This table lists the densities of states near the Fermi level of 9 crystals of four elements, calculated with r2SCAN+rVV10 in VASP 6.6.1. Prior to these calculations, all structures had been relaxed using rev-vdW-DF2. The mean atomic mass is not a calculated result. It follows directly from the chemical formula.

```
crystal      structure  mean atomic mass (u)  DOS within 0.2 eV of the Fermi level (states/eV per atom)
HfWSeS3           P3m1                 89.58                                                        0.2
GaB3Sb2N2          R3m                 46.71                                                        0.1
VReSe2S2         P-6m2                 76.54                                                        0.4
Ta2Si3Sn2C3        R3m                 71.96                                                        0.6
PtWTe2Se2         P2/m                132.01                                                        0.6
Cr2TeBr2O         Pmm2                 67.90                                                        0.4
HfSiSnC            R3m                 84.32                                                        0.5
Cd4TeSe2S         Pmm2                 95.91                                                        0.1
Mg2CuGeO4           Cm                 31.10                                                        0.3
```

For the 3 crystals that contain sulfur, the density of states near the Fermi level averages 0.2 states/eV per atom. The other crystals average 0.4 states/eV per atom. These data do not suggest a clear dependence of the mean atomic mass on the density of states near the Fermi level.